Calculated change in volume per atom, distance to the site's neighbours and substitution energy of potassium-doped crystals

For 9 potassium-doped crystals, the table gives the change in volume per atom, distance to the site's neighbours and substitution energy as calculated with PET-OMat-S. The calculations were run in UPET 0.3.1.

```
crystal     crystal structure                     defect  change in volume (%)  mean distance to neighbours (Å)  substitution energy (eV)
CsF                 rock salt  K-doped, cell of 32 atoms                 −1.90                           2.8779                     0.048
NaTiCu3Se4              P-43m  K-doped, cell of 36 atoms                  2.36                           2.8967                     0.326
BaSrNb2O6               Fm-3m  K-doped, cell of 40 atoms                 −0.30                           2.9668                     0.852
LaAu                     Cmcm  K-doped, cell of 24 atoms                  0.81                           3.3592                     1.451
BaSrPt2As2              P-3m1  K-doped, cell of 24 atoms                 −0.15                           3.5172                     1.691
Ba3Al3Ga2            P6_3/mmc  K-doped, cell of 32 atoms                  0.04                           3.6070                     1.043
BaMg2Bi2                P-3m1  K-doped, cell of 30 atoms                 −0.16                           3.6078                     1.359
Th3Na              Cu3Au type  K-doped, cell of 32 atoms                  0.92                           3.6228                     1.170
SrPtSi                  P2_13  K-doped, cell of 24 atoms                  0.45                           3.6911                     1.465
```

The substitution energy mostly follows the distance to the site's neighbours, so that a larger distance to the site's neighbours tends to come with a higher substitution energy. One exception is K-doped Th3Na compared with K-doped BaSrPt2As2: its distance to the site's neighbours is larger, 3.6228 Å against 3.5172 Å, but its substitution energy of 1.170 eV is lower than the 1.691 eV of K-doped BaSrPt2As2.

All defects considered here are neutral. Their energies refer to atoms exchanged with the pure elements.